**Substitution energy, change in volume per atom and distance to the site's neighbours: results for point defects in crystals that contain arsenic**

For 15 point defects in crystals that contain arsenic, substitution energy, change in volume per atom and distance to the site's neighbours were calculated with PBE using the unnamed plane-wave code. The results are listed below.

| crystal | crystal structure | defect | substitution energy (eV) | change in volume (%) | mean distance to neighbours (Å) |
|---|---|---|---|---|---|
| AlInBiAs | R3m | Se-doped, cell of 28 atoms | −0.13 | 1.5 | 2.77 |
| Al2Ga2AsPN2 | P2 | Sb-doped, cell of 32 atoms | 2.02 | 2.5 | 2.55 |
| AlGaAsN | Pmm2 | C-doped, cell of 32 atoms | 1.57 | 0.5 | 2.03 |
| AlTlAsP | R3m | Ti-doped, cell of 32 atoms | −1.15 | −1.4 | 2.45 |
| KBa2AsBr2 | P-6m2 | Ca-doped, cell of 24 atoms | 0.38 | −2.1 | 3.35 |
| CeZnAgAs2 | P3m1 | Al-doped, cell of 30 atoms | 0.28 | 0.5 | 2.59 |
| In7Sb3As4 | C2 | Ga-doped, cell of 28 atoms | −0.04 | −1.5 | 2.59 |
| Al4SbAs2P | P-42m | N-doped, cell of 64 atoms | 0.61 | −2.0 | 2.04 |
| Mg2As2O7 | C2/m | Si-doped, cell of 33 atoms | −2.71 | −1.1 | 1.64 |
| Ta2AsP | Imm2 | Ge-doped, cell of 36 atoms | 1.67 | 0.6 | 2.61 |
| GaIn2SbAs2 | P3m1 | Si-doped, cell of 36 atoms | 1.30 | 0.1 | 2.55 |
| Al3GaInAs5 | R3m | Ge-doped, cell of 40 atoms | 1.50 | 0.8 | 2.57 |
| Ga4Sb2AsP | Pm | S-doped, cell of 32 atoms | 0.21 | 0.9 | 2.53 |
| Ga2InAs2P | P3m1 | Mg-doped, cell of 24 atoms | −0.03 | 0.7 | 2.55 |
| GaIn2Sb2As | Cm | Mg-doped, cell of 36 atoms | 0.17 | 0.7 | 2.75 |

No clear link between substitution energy and change in volume per atom appears in these data. At the top of the substitution energy range is Sb-doped Al2Ga2AsPN2 with 2.02 eV. At the bottom is Si-doped Mg2As2O7 with −2.71 eV. Averaged over the 7 crystals that contain gallium, substitution energy is 0.96 eV. Over the other crystals it is −0.14 eV.